Effective electron mass, effective hole mass and minimum direct gap for a set of crystals of three elements

We calculated the effective electron mass, effective hole mass and minimum direct gap of 12 crystals of three elements with GLLB-SC, using GPAW, and collected the results in the table below. The crystal structures used here had been relaxed beforehand with PBEsol. Unlike the other columns, the mean atomic mass is simply worked out from the formula.

| crystal | structure | mean atomic mass (u) | electron mass (mₑ) | hole mass (mₑ) | minimum direct gap (eV) |
|---|---|---|---|---|---|
| YScO3 | P3m1 | 36 | 0.997 | 1.1 | 7.024 |
| ScAgSe2 | P-3m1 | 78 | 0.653 | 0.3 | 2.099 |
| ZrSi2C3 | P6_3mc | 31 | 0.612 | 0.4 | 1.517 |
| AlB2N3 | I-4m2 | 15 | 0.454 | 0.9 | 5.791 |
| MgSiO3 | R-3 | 20 | 0.441 | 2.6 | 9.885 |
| AlGaO3 | R3c | 29 | 0.381 | 1.8 | 6.530 |
| RbLiS | P4/nmm | 41 | 0.380 | 1.3 | 6.147 |
| Mg2ZnO3 | I4/mmm | 27 | 0.354 | 0.9 | 5.345 |
| CaZn2P2 | P-3m1 | 47 | 0.326 | 0.3 | 1.675 |
| B3AsP2 | Pmm2 | 28 | 0.306 | 0.3 | 1.756 |
| ZnGeO3 | R-3 | 37 | 0.274 | 2.3 | 4.576 |
| Ga5As3P2 | Cm | 64 | 0.082 | 0.2 | 1.735 |

The largest minimum direct gap in the table belongs to MgSiO3 (9.885 eV), and the smallest to ZrSi2C3 (1.517 eV). Broadly speaking, the crystals whose minimum direct gap is larger are also the ones whose effective hole mass is larger. For YScO3 against ZnGeO3 it works the other way: the larger minimum direct gap belongs to YScO3 (7.024 eV against 4.576 eV), but the effective hole mass of YScO3 is smaller (1.1 mₑ against 2.3 mₑ).